Point defects in crystals that contain aluminium: gap between filled and empty levels, defect formation energy and outward shift of the neighbours

Calculations with r2SCAN, run in the unnamed code, supplied the gap between filled and empty levels, defect formation energy and outward shift of the neighbours of the 11 point defects in crystals that contain aluminium collected in the table below.

```
crystal,crystal structure,defect,gap between filled and empty levels (eV),defect formation energy (eV),mean outward shift of neighbours (Å)
Al2In2BiP3,Pm,"Al-on-In antisite (next to 1 Bi and 3 P), cell of 32 atoms",0.60,-0.508,-0.146
GaAlN2,Cm,"Ga vacancy (site 1 of 3), cell of 35 atoms",0.44,7.509,0.156
TaNbAl2O8,Cm,"O vacancy (site 8 of 8), cell of 35 atoms",1.11,6.812,0.030
Al4CdP4Se,R3m,"P-on-Al antisite (site 1 of 4), cell of 40 atoms",0.00,3.336,-0.021
AlGaO3,R32,"O vacancy (site 1 of 2), cell of 39 atoms",3.90,5.417,-0.096
AlGa2N3,Imm2,"Ga vacancy, cell of 29 atoms",0.55,7.423,0.185
Sc2AlGaO6,R3,"Sc vacancy (site 1 of 2), cell of 39 atoms",0.32,13.399,0.140
Al4As3P,Amm2,"Al vacancy (next to 3 As and 1 P), cell of 63 atoms",0.00,5.050,-0.086
Y2ScAlO6,R3,"Y vacancy (site 2 of 2), cell of 39 atoms",0.04,13.406,0.247
AlIn2N3,P3m1,"N vacancy (site 6 of 6), cell of 47 atoms",0.00,3.751,0.060
Al2GaAs2P,P3m1,"P-on-Ga antisite, cell of 24 atoms",0.00,2.765,0.060
```

There is a general trend linking the two properties. Crystals whose defect formation energy is higher mostly have an outward shift of the neighbours that is larger too. Not every crystal follows suit. Although the O vacancy in AlGaO3 exceeds the P-on-Ga antisite in Al2GaAs2P in defect formation energy, with 5.417 eV against 2.765 eV, its outward shift of the neighbours of -0.096 Å is smaller than that of the P-on-Ga antisite in Al2GaAs2P, which is 0.060 Å. At one end of the range stands the Y vacancy in Y2ScAlO6, whose outward shift of the neighbours of 0.247 Å is the largest here. At the other end is the Al-on-In antisite in Al2In2BiP3, with -0.146 Å. The 4 crystals in the table that contain phosphorus have a mean outward shift of the neighbours of -0.048 Å, compared with 0.103 Å for the rest.

These are neutral defects, and their energies are measured against the pure elements with which atoms are exchanged.